# Results for crystals that contain hafnium: maximum zone-centre phonon frequency without LO shift and mean nearest-neighbour distance

The table lists the maximum zone-centre phonon frequency without LO shift and mean nearest-neighbour distance of 7 crystals that contain hafnium, calculated with r2SCAN in VASP 6.6.1. The mean atomic mass requires no calculation, as the formula determines it.

```
crystal,"max. phonon at Γ, no LO shift (cm⁻¹)",mean atomic mass (u),mean nearest-neighbour distance (Å)
ZrHfN2 (P4/mmm),516.2,74.4,2.27
HfNiSi (half-Heusler),308.4,88.4,2.49
HfAl (WC type),305.1,102.7,2.98
HfPd (Cmcm),179.3,142.5,2.76
HfRh3 (Cu3Au type),210.2,121.8,2.77
HfN (NiAs type),658.2,96.2,2.26
HfAg (P4/nmm),164.4,143.2,2.88
```

The largest mean nearest-neighbour distance belongs to HfAl (2.98 Å), the smallest to HfN (2.26 Å). A higher maximum zone-centre phonon frequency without LO shift mostly goes with a smaller mean nearest-neighbour distance. Compared with HfPd, HfAl has a higher maximum zone-centre phonon frequency without LO shift, 305.1 cm⁻¹ against 179.3 cm⁻¹, and nevertheless a larger mean nearest-neighbour distance, 2.98 Å against 2.76 Å.